Here are 13 sulfur-doped crystals that contain oxygen. For each one the table gives the gap between filled and empty levels, change in volume per atom and distance to the site's neighbours. These are calculated values, from r2SCAN runs in the unnamed plane-wave code.

| crystal | crystal structure | defect | gap between filled and empty levels (eV) | change in volume (%) | mean distance to neighbours (Å) |
|---|---|---|---|---|---|
| CaSiO3 | cubic perovskite | S-doped, cell of 40 atoms | 3.42 | 4.6 | 2.0947 |
| Mg2BiAsO6 | Cmcm | S-doped, cell of 40 atoms | 3.29 | 3.4 | 2.4828 |
| Ba2LaTaO6 | R-3 | S-doped, cell of 30 atoms | 3.28 | 3.4 | 2.5535 |
| CaSnO3 | R-3 | S-doped, cell of 40 atoms | 3.24 | 2.8 | 2.5137 |
| YCuO2 | R-3m | S-doped, cell of 52 atoms | 2.90 | 1.6 | 2.0117 |
| Ga4GeO8 | C2/m | S-doped, cell of 39 atoms | 2.84 | 1.5 | 2.2882 |
| LiTaO3 | R3c | S-doped, cell of 40 atoms | 2.82 | 3.6 | 2.3476 |
| Ti4Bi2O11 | C2/m | S-doped, cell of 34 atoms | 2.52 | 4.8 | 2.3541 |
| LiNbO3 | R3c | S-doped, cell of 40 atoms | 2.43 | 3.9 | 2.3560 |
| ZnGeO3 | Pnma | S-doped, cell of 40 atoms | 2.18 | 3.7 | 2.2346 |
| CuScO2 | P6_3/mmc | S-doped, cell of 32 atoms | 2.09 | 1.7 | 2.1077 |
| Sr3Ti2O7 | I4/mmm | S-doped, cell of 48 atoms | 1.89 | 2.7 | 2.3300 |
| AuO | P2_1/c | S-doped, cell of 32 atoms | 0.32 | 2.3 | 2.2615 |

The largest gap between filled and empty levels belongs to S-doped CaSiO3, with 3.42 eV. The smallest gap between filled and empty levels belongs to S-doped AuO, with 0.32 eV. There is no clear link between gap between filled and empty levels and distance to the site's neighbours in this table.